The table holds calculated effective hole mass, effective electron mass and lattice parameter a. It covers 6 crystals of space group F-43m that contain oxygen. The method is PBEsol, and the program is Quantum ESPRESSO 7.5.

```
crystal,hole mass (mₑ),electron mass (mₑ),a (Å)
Li5PO,0.33,0.2,7.376
Li5SbO,0.26,0.1,7.701
BaSrVGaO6,1.15,1.6,7.764
BaCaZrTiO6,1.20,0.6,8.052
MgAl4CdO8,1.07,0.3,8.264
TiZn4SiO8,1.20,0.3,8.296
```

Crystals with a larger effective hole mass mostly have a larger lattice parameter a as well. Li5PO and Li5SbO run against this tendency. The effective hole mass of Li5PO is larger, at 0.33 mₑ against 0.26 mₑ. Yet its lattice parameter a is smaller, at 7.376 Å against 7.701 Å. The lattice parameter a ranges from 7.376 Å for Li5PO to 8.296 Å for TiZn4SiO8.